Maximum atomic spin moment, gap between filled and empty levels and distance to the site's neighbours for a set of cadmium-doped crystals that contain fluorine

This table gives calculated maximum atomic spin moment, gap between filled and empty levels and distance to the site's neighbours for 6 cadmium-doped crystals that contain fluorine. The method is r2SCAN, and the calculations were done in VASP.

| crystal | crystal structure | defect | max. spin moment of an atom (μB) | gap between filled and empty levels (eV) | mean distance to neighbours (Å) |
|---|---|---|---|---|---|
| AlF3 | R-3c | Cd-doped, cell of 32 atoms | 0.18 | 0.00 | 2.096 |
| NaIO2F2 | Cmcm | Cd-doped, cell of 24 atoms | 0.24 | 0.00 | 2.252 |
| NaBiF4 | R-3m | Cd-doped, cell of 24 atoms | 0.07 | 0.00 | 2.380 |
| LiMnF3 | R-3 | Cd-doped, cell of 40 atoms | 4.61 | 0.36 | 2.421 |
| NaHF2 | R-3m | Cd-doped, cell of 32 atoms | 0.38 | 0.38 | 2.514 |
| Sr3AlO4F | I4/mcm | Cd-doped, cell of 36 atoms | 0.20 | 0.25 | 2.097 |

In most pairs of crystals, the one with the larger gap between filled and empty levels also has the larger maximum atomic spin moment. Compare Cd-doped NaHF2 with Cd-doped LiMnF3. With 0.38 eV against 0.36 eV, Cd-doped NaHF2 has the larger gap between filled and empty levels. Its maximum atomic spin moment, however, is smaller, at 0.38 μB against 4.61 μB.